## Density of states near the Fermi level and Fermi velocity for crystals that contain titanium

The table holds calculated density of states near the Fermi level and Fermi velocity. It covers 7 crystals that contain titanium. The method is revPBE, and the program is Quantum ESPRESSO. The input structures had been relaxed with PBEsol. The column of mean atomic mass comes from the chemical formula alone.

<table>
<tr><th>crystal</th><th>DOS within 0.2 eV of the Fermi level (states/eV per atom)</th><th>mean Fermi velocity (×10⁵ m/s)</th><th>mean atomic mass (u)</th></tr>
<tr><td>TiWN (P3m1)</td><td>0.40</td><td>5.393</td><td>81.9</td></tr>
<tr><td>TiPtSi2 (Pmmm)</td><td>0.54</td><td>4.601</td><td>74.8</td></tr>
<tr><td>TiPdSi2 (Pmmm)</td><td>0.47</td><td>4.544</td><td>52.6</td></tr>
<tr><td>TiIrSi2 (Pmmm)</td><td>0.53</td><td>4.359</td><td>74.1</td></tr>
<tr><td>TiNiSi2 (P4/mmm)</td><td>0.48</td><td>4.069</td><td>40.7</td></tr>
<tr><td>TiAl (C2/m)</td><td>0.64</td><td>3.364</td><td>37.4</td></tr>
<tr><td>Ti2V (P-6m2)</td><td>1.40</td><td>2.142</td><td>48.9</td></tr>
</table>

Where the Fermi velocity is higher, the density of states near the Fermi level is usually lower. TiPtSi2 and TiNiSi2 run against this tendency. The Fermi velocity of TiPtSi2 is higher, at 4.601 ×10⁵ m/s against 4.069 ×10⁵ m/s. Yet its density of states near the Fermi level is higher, at 0.54 states/eV per atom against 0.48 states/eV per atom.